# Calculated elastic constant C12, shear modulus and density of crystals of space group R3m

Using LAMMPS with Stillinger-Weber, the elastic constant C12, shear modulus and density were calculated for 8 crystals of space group R3m, and the results are collected below.

| crystal | C12 (GPa) | shear modulus (GPa) | density (g/cm³) |
|---|---|---|---|
| Cd4Hg4Te3Se4S | 34.9 | 21 | 6.925 |
| Zn2Cd3Te5 | 35.4 | 20 | 5.817 |
| Hg5Te2Se2S | 37.7 | 16 | 8.137 |
| Zn5Cd2Te7 | 38.3 | 21 | 5.736 |
| ZnTe | 38.4 | 20 | 5.644 |
| Zn3HgTe3Se | 39.8 | 20 | 6.351 |
| Zn3Cd2Se4S | 43.5 | 32 | 5.296 |
| Zn8TeSe7 | 57.5 | 30 | 5.294 |

In terms of shear modulus, Zn3Cd2Se4S (32 GPa) and Hg5Te2Se2S (16 GPa) mark the two ends of the range. The table shows density and shear modulus moving in opposite directions: where the density is higher, the shear modulus is mostly lower. The tendency does not hold for Cd4Hg4Te3Se4S compared with ZnTe. Although the density of Cd4Hg4Te3Se4S is higher, 6.925 g/cm³ as opposed to 5.644 g/cm³, its shear modulus of 21 GPa is higher than the 20 GPa of ZnTe. The 3 crystals that contain mercury have a mean shear modulus of 19 GPa, compared with 25 GPa for the rest.